We calculated the band gaps of 8 crystals of space group P-4m2 that contain nitrogen. The method was WC. The calculations ran in PySCF. The crystal structures were relaxed beforehand with PBEsol. Note the difference between the columns. The mean atomic mass follows from the formula, not from the calculations.

| crystal | mean atomic mass (u) | band gap (eV) |
|---|---|---|
| AlBN2 | 16 | 2.929 |
| ScAlN2 | 25 | 2.030 |
| ScGaN2 | 36 | 1.858 |
| AlGa7N8 | 39 | 1.857 |
| ScInN2 | 47 | 1.240 |
| InBN2 | 38 | 0.821 |
| GaInN2 | 53 | 0.251 |
| BSbN2 | 40 | 0.000 |

Compare the mean atomic mass with the band gap. Where the mean atomic mass is higher, the band gap tends to be smaller. Not every pair follows the trend. For AlGa7N8, the mean atomic mass is 39 u and the band gap is 1.857 eV. For InBN2, they are 38 u and 0.821 eV. So AlGa7N8 has the higher mean atomic mass but the larger band gap. In ScAlN2 2.030 eV, ScGaN2 1.858 eV, ScInN2 1.240 eV, one element moves down its group. The band gap decreases every time.

The band gaps here come from WC. Such band gaps are usually smaller than measured ones.